Calculations with rVV10 in the unnamed code were made for 8 crystals that contain aluminium, and the density and formation energy obtained from them are listed below.

\begin{tabular}{lrr}
\hline
crystal & density (g/cm³) & formation energy (eV/atom) \\
\hline
AlGaO3 (Cmc2\_1) & 4.651 & -2.4867 \\
Al2Ge2O5 (P-3m1) & 4.500 & -1.9249 \\
Zr2AlRh4Sb (R-3m) & 8.979 & -0.7843 \\
Al4Ga2Sb3N3 (P3m1) & 4.897 & -0.3543 \\
Al2AsI (Cm) & 3.621 & -0.3136 \\
AlGaSbAs (R3m) & 4.452 & -0.2338 \\
ScAl2B3N6 (P-6m2) & 2.287 & -0.1558 \\
AlInP2 (P4/mmm) & 4.337 & -0.0584 \\
\hline
\end{tabular}

- The formation energy ranged from −2.4867 eV/atom for AlGaO3 to −0.0584 eV/atom for AlInP2.
- Crystals with a higher formation energy tended to have a lower density.
- An exception was found in Zr2AlRh4Sb and AlGaO3. Although the formation energy was higher for Zr2AlRh4Sb (−0.7843 eV/atom) than for AlGaO3 (−2.4867 eV/atom), the density of Zr2AlRh4Sb was higher: 8.979 g/cm³ against 4.651 g/cm³.
- Similarly, Al4Ga2Sb3N3 showed a higher formation energy than Al2Ge2O5 (−0.3543 eV/atom and −1.9249 eV/atom, respectively) and nevertheless a density that was higher (4.897 g/cm³ and 4.500 g/cm³).